Electron affinity, band gap and ionisation energy across films with (100) faces

14 films with (100) faces listed. Their electron affinity, band gap and ionisation energy were calculated with LDA, run in CP2K. Structures were relaxed beforehand with a different method, r2SCAN.

| crystal | crystal structure | film | electron affinity (eV) | band gap (eV) | ionisation energy (eV) |
|---|---|---|---|---|---|
| TiGeO4(100) | I-4m2 | 7.4 Å | 4.67 | 2.863 | 7.54 |
| CdAg2SiS4(100) | I-42m | 11.0 Å | 5.20 | 1.026 | 6.22 |
| Zn2CdSeS2(100) | I-4m2 | 7.9 Å | 4.19 | 1.708 | 5.90 |
| ZnCd2Se2S(100) | I-4m2 | 10.5 Å | 4.50 | 1.258 | 5.76 |
| CsCSN(100) | Pnma | 12.3 Å | 1.60 | 3.908 | 5.51 |
| In3As2P(100) | Imm2 | 4.3 Å | 3.72 | 1.610 | 5.33 |
| AlInAs2(100) | Pmn2_1 | 8.3 Å | 4.02 | 1.250 | 5.27 |
| Zn5TeS4(100) | I-4m2 | 7.8 Å | 3.80 | 1.381 | 5.18 |
| Ga2In3P5(100) | C2 | 18.0 Å | 3.71 | 1.025 | 4.73 |
| Si3Sn(100) | P2/m | 17.1 Å, H-capped | 4.04 | 0.370 | 4.41 |
| SiGe2(100) | Imma | 7.9 Å, H-capped | 3.02 | 1.260 | 4.28 |
| Si5C(100) | I-4m2 | 7.1 Å, H-capped | 3.81 | 0.262 | 4.07 |
| YSc4N5(100) | I4/m | 3.6 Å | 2.93 | 0.947 | 3.88 |
| CsCrCl3(100) | C2/m | 12.4 Å | 3.13 | 0.181 | 3.31 |

Ionisation energy runs from 3.31 eV for CsCrCl3(100) up to 7.54 eV for TiGeO4(100). Trend: larger band gap, higher ionisation energy. It holds for most rows, not all.

In3As2P(100) and CdAg2SiS4(100) go against this. Band gap: 1.610 eV for In3As2P(100), 1.026 eV for CdAg2SiS4(100). Ionisation energy: 5.33 eV for In3As2P(100), 6.22 eV for CdAg2SiS4(100). So In3As2P(100) has the larger band gap but the lower ionisation energy. 3 crystals contain cadmium. Their mean ionisation energy is 5.96 eV. The others average 4.86 eV.